For 12 crystals that contain vanadium, the table gives the longitudinal speed of sound and volume per atom as calculated with r2SCAN in the unnamed code.

<table>
<tr><th>crystal</th><th>structure</th><th>longitudinal speed of sound (km/s)</th><th>volume per atom (Å³)</th></tr>
<tr><td>VW2MoC4</td><td>Pmm2</td><td>7.59</td><td>10.1</td></tr>
<tr><td>VSiC2</td><td>P3m1</td><td>9.58</td><td>10.9</td></tr>
<tr><td>ThVB4</td><td>Cmmm</td><td>7.50</td><td>11.0</td></tr>
<tr><td>VNi4Mo</td><td>Pmmm</td><td>6.40</td><td>11.6</td></tr>
<tr><td>HfVSn2O8</td><td>Immm</td><td>7.13</td><td>11.7</td></tr>
<tr><td>HfVB2</td><td>P4/mmm</td><td>6.33</td><td>11.9</td></tr>
<tr><td>V3Ni</td><td>Pm-3n</td><td>7.09</td><td>12.5</td></tr>
<tr><td>V6GeSn</td><td>Pm-3</td><td>5.22</td><td>14.2</td></tr>
<tr><td>VMoSiGe3</td><td>Cm</td><td>6.84</td><td>14.3</td></tr>
<tr><td>TaVMoP3</td><td>P3m1</td><td>6.91</td><td>14.5</td></tr>
<tr><td>Nb2VNi</td><td>Ama2</td><td>6.16</td><td>15.0</td></tr>
<tr><td>ZrVMo2</td><td>P2/m</td><td>5.40</td><td>16.4</td></tr>
</table>

- As a tendency, the volume per atom is smaller in those crystals whose longitudinal speed of sound is higher.
- The tendency does not hold for V3Ni and VNi4Mo. Although V3Ni has a higher longitudinal speed of sound (7.09 km/s, compared with 6.40 km/s), its volume per atom is larger: 12.5 Å³ against 11.6 Å³.
- The tendency also fails for TaVMoP3 and HfVB2. Of the two, TaVMoP3 has the higher longitudinal speed of sound, at 6.91 km/s against 6.33 km/s, while its volume per atom (14.5 Å³) is larger than that of HfVB2 (11.9 Å³).
- With 9.58 km/s, VSiC2 has the highest longitudinal speed of sound of all, while the longitudinal speed of sound of V6GeSn, 5.22 km/s, is the lowest in the table.